Calculated electron affinity, ionisation energy and band gap of sheets that contain oxygen

The table lists the electron affinity, ionisation energy and band gap of 6 sheets that contain oxygen, which we calculate with PBEsol in VASP. We take the crystal structures as relaxed with PBE and do not relax them again.

```
crystal    electron affinity (eV)  ionisation energy (eV)  band gap (eV)
WMoO4                         5.5                     6.6          1.059
MnPO3                         5.4                     6.8          1.326
Sn2Pb2S3O                     2.6                     4.3          1.725
Sn2Pb2SO3                     2.6                     4.5          1.849
V2Sn3O8                       3.5                     5.7          2.166
SnPbO2                        2.2                     4.6          2.392
```

The band gap and the electron affinity tend to run in opposite directions: where the band gap is larger, the electron affinity is usually smaller. A comparison of V2Sn3O8 and Sn2Pb2S3O runs against this tendency. V2Sn3O8 has the larger band gap of the two (2.166 eV against 1.725 eV), while its electron affinity (3.5 eV) is larger than that of Sn2Pb2S3O (2.6 eV). The 3 crystals that contain lead have a mean electron affinity of 2.5 eV, and the others have one of 4.8 eV.